### Table of electron affinity and band gap for films with (11-20) faces that contain selenium

Below are electron affinity and band gap for 18 films with (11-20) faces that contain selenium. All numbers come from LDA calculations run in GPAW 26.7.0. Geometries come from an earlier relaxation with PBEsol.

| crystal | crystal structure | film | electron affinity (eV) | band gap (eV) |
|---|---|---|---|---|
| Zn3SeS2(11-20) | P3m1 | 5.8 Å | 3.9 | 2.138 |
| Zn2SeS(11-20) | P3m1 | 7.8 Å | 3.9 | 2.300 |
| HgCdSe2(11-20) | P3m1 | 6.5 Å | 4.5 | 1.337 |
| NaInSe2(11-20) | R-3m | 5.9 Å | 4.1 | 0.747 |
| ZnCdSe2(11-20) | P3m1 | 4.1 Å | 3.7 | 2.505 |
| Pb2SeS(11-20) | R-3m | 4.2 Å | 3.3 | 1.528 |
| CdHgSeS(11-20) | R3m | 4.2 Å | 4.4 | 1.439 |
| InCuSe2(11-20) | R3m | 8.2 Å | 4.8 | 0.281 |
| MgZnSe2(11-20) | P3m1 | 10.2 Å | 4.0 | 2.163 |
| Pb2TeSe(11-20) | R-3m | 8.9 Å | 3.9 | 0.903 |
| Cd3TeSe2(11-20) | P3m1 | 8.8 Å | 4.5 | 1.197 |
| Zn2TeSe(11-20) | P3m1 | 10.3 Å | 4.0 | 1.599 |
| Cd2HgTe2Se(11-20) | P3m1 | 6.7 Å | 4.3 | 1.119 |
| MgZn3Se2S2(11-20) | P3m1 | 9.8 Å | 3.9 | 2.126 |
| TlBiTeSe(11-20) | R3m | 6.5 Å | 4.4 | 0.217 |
| Hg3Te2Se(11-20) | P3m1 | 9.1 Å | 4.7 | 0.563 |
| SnPbTeSe(11-20) | R3m | 8.8 Å | 4.1 | 0.685 |
| MgSe(11-20) | wurtzite | 8.4 Å | 3.8 | 2.723 |

A larger electron affinity tends to come with a smaller band gap in this set. HgCdSe2(11-20) and SnPbTeSe(11-20) go against this: HgCdSe2(11-20) has the larger electron affinity (4.5 eV against 4.1 eV), yet its band gap is larger, 1.337 eV against 0.685 eV. Between Pb2SeS(11-20) (3.3 eV) and InCuSe2(11-20) (4.8 eV) lies the whole spread of electron affinity in this table.